The table below lists the electron affinity and band gap of 19 films with (100) faces that contain oxygen, all calculated with HSE06@PBE in GPAW. The crystal structures were relaxed beforehand with PBEsol, a different method from the one used for these values.

| crystal | crystal structure | film | electron affinity (eV) | band gap (eV) |
|---|---|---|---|---|
| Sr2ZrHfO6(100) | I4/m | 5.7 Å | 1.41 | 5.09 |
| Si5S2O8(100) | – | 10 Å, S at the surface | 3.34 | 1.66 |
| ZrHfO4(100) | Pmmn | 8.9 Å | 1.39 | 4.87 |
| LaTaO4(100) | I-4m2 | 4.0 Å | 1.97 | 5.78 |
| AlGaO3(100) | C2/m | 17.5 Å | 3.16 | 5.02 |
| TaPO5(100) | – | 10 Å, O at the surface | 4.35 | 4.49 |
| SiO2(100) | Pna2_1 | 5.1 Å | 2.26 | 7.50 |
| Li2GeO3(100) | Cmc2_1 | 9.6 Å | 2.00 | 5.57 |
| Nb2O5(100) | C2/m | 12.9 Å | 3.63 | 3.38 |
| Zr3Hf2O10(100) | – | 9 Å, Hf at the surface | 1.31 | 5.03 |
| MgZnO2(100) | Pmn2_1 | 6.5 Å | 3.26 | 3.98 |
| Ta2O5(100) | Pmmn | 7.7 Å | 3.18 | 4.46 |
| HfO2(100) | P4_2/nmc | 14.2 Å | 1.31 | 5.57 |
| ZnO(100) | P4_2/mnm | 11.0 Å | 4.50 | 2.72 |
| MgAs2O6(100) | P4_2/mnm | 4.5 Å | 5.46 | 4.28 |
| GeSnO4(100) | Cmmm | 12.9 Å | 7.00 | 2.34 |
| Mg2SnO4(100) | Pbam | 7.8 Å | 4.49 | 3.38 |
| MgTa2O6(100) | P4_2/mnm | 7.1 Å | 4.05 | 5.17 |
| YAlO3(100) | Pnma | 10.7 Å | 2.33 | 5.24 |

SiO2(100) has the largest band gap in the table, at 7.50 eV, and Si5S2O8(100) the smallest, at 1.66 eV. A larger band gap mostly comes with a smaller electron affinity. Compare MgAs2O6(100) with Si5S2O8(100). MgAs2O6(100) has a larger band gap, 4.28 eV against 1.66 eV, and still its electron affinity, at 5.46 eV, is larger than that of Si5S2O8(100), at 3.34 eV. A further case involves SiO2(100) and Zr3Hf2O10(100): although SiO2(100) has the larger band gap, 7.50 eV to the 5.03 eV of Zr3Hf2O10(100), the electron affinity of SiO2(100) is larger, 2.26 eV against 1.31 eV. Sr2ZrHfO6(100) and MgTa2O6(100) have nearly the same band gap, 5.09 eV and 5.17 eV, but clearly different electron affinities: 1.41 eV against 4.05 eV.